The band gap and lattice parameter a of crystals of space group I4/mmm from calculation

Below are the band gap and lattice parameter a of 7 crystals of space group I4/mmm. They were calculated, not measured. The method was r2SCAN, and the program was the unnamed code. The mean atomic mass is not a result of the calculations. It follows from the formula.

| crystal | band gap (eV) | mean atomic mass (u) | a (Å) |
|---|---|---|---|
| SnF4 | 4.2 | 38.9 | 4.08 |
| SrO2 | 3.5 | 39.9 | 3.54 |
| CsBrF | 2.9 | 77.3 | 4.30 |
| PbF4 | 2.7 | 56.6 | 4.29 |
| MoSi2 | 0.0 | 50.7 | 3.20 |
| MoGe2 | 0.0 | 80.4 | 3.32 |
| WSi2 | 0.0 | 80.0 | 3.21 |

The band gap and the lattice parameter a tend to rise together. This holds for most, though not necessarily all, entries. An exception appears with SnF4 and CsBrF. With 4.2 eV, SnF4 has the larger band gap, while CsBrF has 2.9 eV. The lattice parameter a of SnF4, 4.08 Å, is smaller than the 4.30 Å of CsBrF. A further counterexample is SrO2 compared with PbF4. The band gap of SrO2 is 3.5 eV. The band gap of PbF4 is 2.7 eV. Even so, the lattice parameter a of SrO2 is smaller: 3.54 Å for SrO2 against 4.29 Å for PbF4. The 3 crystals that contain fluorine have a mean lattice parameter a of 4.22 Å. The others have a mean of 3.32 Å. Sorted by lattice parameter a, the table starts with MoSi2 at 3.20 Å. It ends with CsBrF at 4.30 Å.